# Computed distance to the site's neighbours and change in volume per atom across tantalum-doped crystals that contain oxygen

Using the unnamed code with PBEsol, we calculated the distance to the site's neighbours and change in volume per atom of 8 tantalum-doped crystals that contain oxygen. The results are tabulated here.

```
crystal   crystal structure                      defect  mean distance to neighbours (Å)  change in volume (%)
Ga2O3                  C2/m  Ta-doped, cell of 40 atoms                           1.9493                  1.49
NbV3O8                 C2/m  Ta-doped, cell of 48 atoms                           1.9752                  0.08
ZrHfO4                I-4m2  Ta-doped, cell of 30 atoms                           2.0080                 -0.76
V2O5                   Pmmn  Ta-doped, cell of 28 atoms                           1.9351                 -2.10
KLaRu2O6               Amm2  Ta-doped, cell of 30 atoms                           1.9990                  1.50
Y2O3                   C2/m  Ta-doped, cell of 45 atoms                           2.2640                 -0.99
CaMoO4               I4_1/a  Ta-doped, cell of 48 atoms                           1.8674                 -0.10
BaZrO3               I4/mcm  Ta-doped, cell of 40 atoms                           2.0140                 -0.69
```

Across the set, distance to the site's neighbours spans 1.8674 Å (Ta-doped CaMoO4) to 2.2640 Å (Ta-doped Y2O3). Within this table, distance to the site's neighbours gives little indication of change in volume per atom. The distance to the site's neighbours barely separates Ta-doped KLaRu2O6 (1.9990 Å) from Ta-doped BaZrO3 (2.0140 Å), whereas the change in volume per atom does (1.50 % versus -0.69 %).